This table covers 10 crystals of space group Cmmm that contain germanium. It shows band gaps. These were computed with WC, using GPAW. Geometry: relaxed with PBEsol before the calculations shown here. The mean atomic mass is not a calculated result. It follows from the formula.

| crystal | mean atomic mass (u) | band gap (eV) |
|---|---|---|
| Cr3Ge | 57 | 0.00 |
| GeTeS4 | 55 | 0.00 |
| GeTeSe4 | 86 | 0.00 |
| GeTeO4 | 44 | 0.45 |
| GeSnO4 | 43 | 0.68 |
| SiGe2PbO8 | 42 | 0.73 |
| SiGeSn2O8 | 39 | 1.40 |
| SiGe2SnO8 | 35 | 1.74 |
| ZrSiGe2O8 | 33 | 2.10 |
| HfSiGe2O8 | 40 | 2.23 |

The mean band gap is 1.64 eV for the 5 crystals that contain silicon, and 0.23 eV for the others. Crystals with a higher mean atomic mass mostly have a smaller band gap. HfSiGe2O8 and SiGe2SnO8 are one exception. The mean atomic mass of HfSiGe2O8 is higher (40 u against 35 u). But its band gap is larger (2.23 eV against 1.74 eV).